### Results for films with (0001) faces: band gap, electron affinity, surface energy and ionisation energy

The table lists the band gap, electron affinity, surface energy and ionisation energy of 8 films with (0001) faces, calculated with r2SCAN in GPAW.

```
crystal,crystal structure,film,band gap (eV),electron affinity (eV),surface energy (J/m²),ionisation energy (eV)
BeF2(0001),P3_121,12.2 Å,7.95,2.20,0.95,10.149
SiO2(0001),P3_221,10.9 Å,4.55,4.14,2.53,8.690
GeO2(0001),P3_221,9.5 Å,4.31,4.32,0.77,8.627
SnO2(0001),P3_221,8.3 Å,2.34,5.35,0.63,7.690
LuOF(0001),R-3m,6.2 Å,4.99,1.76,1.20,6.744
Sn3N4(0001),P6_3/m,3.4 Å,1.55,4.73,1.00,6.282
Lu2S3(0001),R-3c,6.0 Å,2.34,2.55,1.02,4.891
Na3Bi(0001),P6_3/mmc,4.8 Å,0.57,2.21,0.29,2.781
```

In most cases, the band gap is larger where the ionisation energy is higher. GeO2(0001) departs from this trend: its ionisation energy of 8.627 eV exceeds the 6.744 eV of LuOF(0001), yet its band gap of 4.31 eV is smaller than the 4.99 eV of LuOF(0001). Among these crystals, the ionisation energy of BeF2(0001) is highest, at 10.149 eV. That of Na3Bi(0001) is lowest, at 2.781 eV.